VASP calculations with r2SCAN+rVV10 provided the volume per atom and effective electron mass of the 8 crystals that contain sodium in the table. The column of mean atomic mass depends only on the formula of each crystal, not on the calculations.

```
crystal           structure  volume per atom (Å³)  electron mass (mₑ)  mean atomic mass (u)
NaCuI2                 R-3m                 27.33               0.399                    85
NaTlSe2                R-3m                 24.94               0.320                    96
NaCuBr2                R-3m                 21.86               0.269                    62
NaCuCl2                R-3m                 18.47               0.350                    39
NaCdF3     cubic perovskite                 16.52               0.489                    38
NaTl2RhF6             Fm-3m                 14.87               1.025                    65
K2NaRhF6              Fm-3m                 14.15               1.996                    32
NaN3                   R-3m                 13.88               1.463                    16
```

The effective electron mass ranges from 0.269 mₑ for NaCuBr2 to 1.996 mₑ for K2NaRhF6. Crystals with a larger volume per atom generally have a smaller effective electron mass.

Although NaCuI2 has a larger volume per atom than NaCuBr2 (27.33 Å³ and 21.86 Å³), its effective electron mass of 0.399 mₑ is larger than the 0.269 mₑ of NaCuBr2. The series NaCuCl2 0.350 mₑ, NaCuBr2 0.269 mₑ, NaCuI2 0.399 mₑ replaces one element by heavier members of its group, but the effective electron mass changes direction along it. The 3 crystals in the table that contain copper differ in mean effective electron mass from the others: 0.339 mₑ compared with 1.059 mₑ.